Density, band gap and mean nearest-neighbour distance of crystals that contain magnesium

For 8 crystals that contain magnesium we have calculated the density, band gap and mean nearest-neighbour distance with r2SCAN, using VASP, and the results are collected in the following table. Unlike the other columns, the mean atomic mass is not calculated but follows from the formula alone.

| crystal | structure | density (g/cm³) | band gap (eV) | mean nearest-neighbour distance (Å) | mean atomic mass (u) |
|---|---|---|---|---|---|
| Mg10AlTl | C2 | 3.001 | 0.00 | 3.082 | 40 |
| Mg2CdHg3Te6 | C2 | 6.065 | 0.74 | 2.818 | 127 |
| Mg3Zn2Cd4Se9 | Cm | 4.748 | 1.69 | 2.531 | 76 |
| Mg2AlAgS4 | I-4 | 2.958 | 2.90 | 2.345 | 39 |
| Mg2ZnGeO4 | P4/mmm | 4.936 | 0.00 | 2.190 | 31 |
| MgTi2CdO6 | R3 | 5.013 | 3.41 | 1.920 | 33 |
| Ca7MgC16 | Fmmm | 2.056 | 2.24 | 1.654 | 21 |
| MgVPO6 | Cm | 3.185 | 2.46 | 1.649 | 22 |

The mean nearest-neighbour distance tends to follow the mean atomic mass. Crystals whose mean atomic mass is higher mostly show a larger mean nearest-neighbour distance, though not in every case. Compare Mg2CdHg3Te6 with Mg10AlTl. The mean atomic mass is 127 u for Mg2CdHg3Te6 and 40 u for Mg10AlTl, so that of Mg2CdHg3Te6 is higher. Even so, the mean nearest-neighbour distance of Mg2CdHg3Te6, 2.818 Å, is smaller than that of Mg10AlTl, 3.082 Å.